**Table of calculated band gap, density of states near the Fermi level and mean nearest-neighbour distance for films that contain arsenic**

Calculations with PBEsol, carried out in VASP, provided the band gap, density of states near the Fermi level and mean nearest-neighbour distance of the 16 films that contain arsenic given in the table.

| crystal | crystal structure | film | band gap (eV) | DOS within 0.2 eV of the Fermi level (states/eV per atom) | mean nearest-neighbour distance (Å) |
|---|---|---|---|---|---|
| TaNbAsP(010) | Imm2 | 8.5 Å | 0.00 | 0.712 | 2.51 |
| BaNi2As2(101) | I4/mmm | 11.5 Å | 0.00 | 0.698 | 2.48 |
| In6Sb4As5P5(11-20) | – | 10 Å, Sb at the surface | 0.00 | 0.680 | 2.67 |
| Ni3Bi2As4(111) | – | 10 Å, Bi at the surface | 0.00 | 0.639 | 2.51 |
| InAs(001) | rock salt | 16.9 Å | 0.00 | 0.591 | 2.79 |
| ZrAs(11-20) | P6_3/mmc | 7.6 Å | 0.00 | 0.581 | 2.61 |
| MoAs2(100) | I4/mmm | 6.7 Å | 0.00 | 0.575 | 2.57 |
| Cu2As(100) | P4/nmm | 5.6 Å | 0.00 | 0.510 | 2.39 |
| CaPd2SbAs(100) | – | 9 Å, Sb at the surface | 0.00 | 0.509 | 2.60 |
| ZnSiBiAs(11-20) | R3m | 6.2 Å | 0.00 | 0.477 | 2.44 |
| Ni3As4P2(111) | – | 10 Å, P at the surface | 0.00 | 0.379 | 2.46 |
| AlGa2Sb2As(100) | I-4m2 | 5.3 Å | 0.00 | 0.333 | 2.73 |
| CdGeAsP(11-20) | R3m | 6.2 Å | 0.00 | 0.321 | 2.36 |
| In2SbAs(010) | Cm | 5.7 Å | 0.00 | 0.313 | 2.85 |
| Sn4As3(10-11) | R-3m | 7.0 Å | 0.00 | 0.305 | 2.74 |
| MnAsO3(11-20) | R3m | 10.9 Å | 0.00 | 0.167 | 1.85 |

- When the crystals are compared by mean nearest-neighbour distance, no consistent trend in the density of states near the Fermi level is observed.
- The mean nearest-neighbour distance is largest for In2SbAs(010) (2.85 Å) and smallest for MnAsO3(11-20) (1.85 Å).
- The mean nearest-neighbour distance of BaNi2As2(101) is 2.48 Å, close to the 2.46 Å of Ni3As4P2(111), whereas the density of states near the Fermi level is 0.698 states/eV per atom for BaNi2As2(101) and 0.379 states/eV per atom for Ni3As4P2(111).